Longitudinal speed of sound, lattice parameter a and Grüneisen parameter in crystals of space group P-3m1, computed values

Calculated values only: longitudinal speed of sound, lattice parameter a and Grüneisen parameter of 6 crystals of space group P-3m1, obtained with VASP at the r2SCAN level.

| crystal | longitudinal speed of sound (km/s) | a (Å) | Grüneisen parameter at 300 K |
|---|---|---|---|
| SiGe | 6.55 | 3.9067 | 0.62 |
| Sc2AlN3 | 10.19 | 3.0916 | 1.81 |
| YSc2N3 | 8.93 | 3.2834 | 1.82 |
| Al2InNi3 | 5.69 | 4.1368 | 1.95 |
| Sc2InN3 | 8.09 | 3.2391 | 1.85 |
| La2O3 | 5.16 | 3.9310 | 2.11 |

Between SiGe (0.62) and La2O3 (2.11) lies the whole spread of Grüneisen parameter in this table. The longitudinal speed of sound mostly runs against the Grüneisen parameter here, with some exceptions. Compare YSc2N3 with SiGe. The Grüneisen parameter of YSc2N3 is 1.82, that of SiGe 0.62, and yet the longitudinal speed of sound of YSc2N3 (8.93 km/s) is higher than that of SiGe (6.55 km/s).